**Comparing change in volume per atom, substitution energy and distance to the site's neighbours across point defects in crystals that contain scandium**

For this part of the report we calculated the change in volume per atom, substitution energy and distance to the site's neighbours of 7 point defects in crystals that contain scandium using rVV10 in the unnamed code, and the results are collected in the table.

| crystal | crystal structure | defect | change in volume (%) | substitution energy (eV) | mean distance to neighbours (Å) |
|---|---|---|---|---|---|
| ScInTe3 | Cmc2_1 | As-doped, cell of 30 atoms | -1.60 | 1.2 | 2.665 |
| Sc2GeTe2Se2 | R3m | P-doped, cell of 28 atoms | -1.03 | 1.4 | 2.510 |
| ScGeSbTe4 | R3m | Sn-doped, cell of 28 atoms | 0.01 | -0.6 | 3.195 |
| Sc2GeSb2Te7 | P3m1 | I-doped, cell of 36 atoms | 0.87 | -0.3 | 3.062 |
| Sc2Ge2Te5 | P-3m1 | Ga-doped, cell of 36 atoms | -0.22 | -0.2 | 3.063 |
| ScGe2SbTe5 | P3m1 | In-doped, cell of 36 atoms | 0.77 | -0.1 | 3.140 |
| ScVBr6 | P-31m | Ti-doped, cell of 48 atoms | -0.57 | 1.5 | 2.558 |

Looking at the distance to the site's neighbours, the two ends are Sn-doped ScGeSbTe4 (3.195 Å) and P-doped Sc2GeTe2Se2 (2.510 Å). Crystals with a higher substitution energy mostly have a smaller distance to the site's neighbours. In-doped ScGe2SbTe5 and I-doped Sc2GeSb2Te7 depart from this pattern. The substitution energy is higher for In-doped ScGe2SbTe5 (-0.1 eV) than for I-doped Sc2GeSb2Te7 (-0.3 eV), yet the distance to the site's neighbours of In-doped ScGe2SbTe5, at 3.140 Å, is larger than the 3.062 Å found for I-doped Sc2GeSb2Te7. The 3 crystals that contain antimony have a mean distance to the site's neighbours of 3.132 Å, compared with 2.699 Å for the others. Every defect is neutral, and the energies count atoms as coming from or going to the pure elements.